Computed mean nearest-neighbour distance and density for crystals of space group C2/m that contain tellurium

The table below lists the mean nearest-neighbour distance and density of 10 crystals of space group C2/m that contain tellurium, calculated at the PET-OMat-S level with UPET 0.3.1. Unlike the other columns, the mean atomic mass was obtained from the formula rather than from the calculations.

| crystal | mean nearest-neighbour distance (Å) | density (g/cm³) | mean atomic mass (u) |
|---|---|---|---|
| Ag3BiTe4 | 2.869 | 7.65 | 130 |
| AlGaInTe3 | 2.922 | 5.91 | 99 |
| Ge6Te2Se3S | 2.760 | 5.52 | 80 |
| Cs2LaYZn2Te6 | 2.978 | 4.91 | 116 |
| Sr2ZnTeO6 | 2.087 | 5.89 | 46 |
| Pb4TeSeS2 | 3.056 | 7.67 | 137 |
| Cu3BiTe4 | 2.715 | 7.49 | 114 |
| Na2BiSbTe4 | 3.160 | 5.57 | 111 |
| LiMgAgTe2 | 2.898 | 4.44 | 79 |
| Au3BiTe4 | 2.832 | 9.67 | 164 |

Across the table, the density generally follows the mean atomic mass: where the mean atomic mass is higher, the density is usually higher too. Not all pairs follow the trend. For Cs2LaYZn2Te6, the mean atomic mass is higher than for AlGaInTe3 (116 u against 99 u), while the density of Cs2LaYZn2Te6 (4.91 g/cm³) is lower than that of AlGaInTe3 (5.91 g/cm³). Although its atoms are heavier, Cs2LaYZn2Te6 is the less dense of the two because they take up more room, with a volume per atom of 39.17 Å³ against 27.82 Å³ for AlGaInTe3. An additional exception appears for Ge6Te2Se3S and Sr2ZnTeO6, where the higher mean atomic mass belongs to Ge6Te2Se3S (80 u, as opposed to 46 u) even though the density of Ge6Te2Se3S is lower (5.52 g/cm³ compared with 5.89 g/cm³). The atoms of Ge6Te2Se3S take up more room than those of Sr2ZnTeO6 (24.05 Å³ against 13.09 Å³ per atom), and this outweighs their greater mass, so that Ge6Te2Se3S is the less dense of the two. Of all entries, Au3BiTe4 shows the highest density, 9.67 g/cm³, and LiMgAgTe2 the lowest, 4.44 g/cm³. Replacing one element by its heavier group neighbour raises the density at each step of the series Cu3BiTe4 7.49 g/cm³, Ag3BiTe4 7.65 g/cm³, Au3BiTe4 9.67 g/cm³. The 4 crystals that contain bismuth have a mean density of 7.60 g/cm³, while the remaining ones average 5.72 g/cm³.